### Density of states near the Fermi level, change in volume per atom and distance to the site's neighbours of point defects in crystals that contain aluminium

Table 1 lists the density of states near the Fermi level, change in volume per atom and distance to the site's neighbours of 13 point defects in crystals that contain aluminium. I calculated all values with PBE in VASP 6.6.1.

| crystal | crystal structure | defect | DOS within 0.4 eV of the Fermi level (states/eV per atom) | change in volume (%) | mean distance to neighbours (Å) |
|---|---|---|---|---|---|
| Al2CuRh | P4/mmm | 12.5% Fe | 0.35 | -0.85 | 2.53 |
| Hf4AlN3 | P6_3/mmc | 25% Si | 0.27 | -0.80 | 2.99 |
| AlGaNi2 | P4/mmm | 12.5% Si | 0.42 | -0.67 | 2.43 |
| TiTaAl4 | Imma | Si-doped, cell of 24 atoms | 0.49 | -0.66 | 2.80 |
| TaNbAl6 | C2/m | 2.78% Ge | 0.19 | 0.01 | 2.84 |
| AlCo | CsCl type | 12.5% Zn | 0.43 | 0.20 | 2.48 |
| Ti3AlC2 | P6_3/mmc | 16.7% Nb | 0.34 | 0.88 | 2.15 |
| HfAl3 | I4/mmm | In-doped, cell of 36 atoms | 0.34 | 1.23 | 2.97 |
| Al13Os4 | C2/m | 3.85% Cd | 0.26 | 1.24 | 2.91 |
| AlGa5PN5 | P3m1 | 6.67% O | 0.10 | 1.30 | 2.08 |
| Al8P3N5 | P3m1 | 4.17% Pb | 0.06 | 1.73 | 2.59 |
| ScAl3 | P4/mmm | 16.7% Ge, −1.5% biaxial strain in the (001) plane | 0.42 | 1.81 | 2.90 |
| Al | fcc | 3.7% Pb | 0.45 | 4.13 | 2.98 |

Of the crystals in the table, Si-doped TiTaAl4 has the highest density of states near the Fermi level, 0.49 states/eV per atom, and Al8P3N5 with 4.17% Pb has the lowest, 0.06 states/eV per atom. Across this set, the density of states near the Fermi level does not follow the change in volume per atom in any clear way. The 3 crystals that contain nitrogen have a mean density of states near the Fermi level of 0.14 states/eV per atom, compared with 0.37 states/eV per atom for the remaining ones.